The following table summarizes the lattice parameter a, density and formation energy of 7 crystals of space group P2/m that contain tellurium, as calculated with the unnamed code at the PBE+D3(BJ) level.

| crystal | a (Å) | density (g/cm³) | formation energy (eV/atom) |
|---|---|---|---|
| BiSbTe3 | 7.51 | 7.263 | -0.18 |
| Sb2TeSeS | 7.03 | 5.909 | -0.20 |
| VGaTe4 | 6.34 | 6.827 | -0.17 |
| TaSnTe4 | 6.29 | 7.662 | -0.21 |
| TaGaTe4 | 6.24 | 7.754 | -0.19 |
| NbPtTe4 | 5.77 | 8.576 | -0.24 |
| PdPtTe4 | 5.08 | 9.337 | -0.37 |

In most cases, the density is lower where the lattice parameter a is larger. An exception is found for BiSbTe3 and Sb2TeSeS. The lattice parameter a of BiSbTe3 is larger (7.51 Å against 7.03 Å), yet its density is higher (7.263 g/cm³ against 5.909 g/cm³). The smallest lattice parameter a is obtained for PdPtTe4, with 5.08 Å, and the largest for BiSbTe3, with 7.51 Å.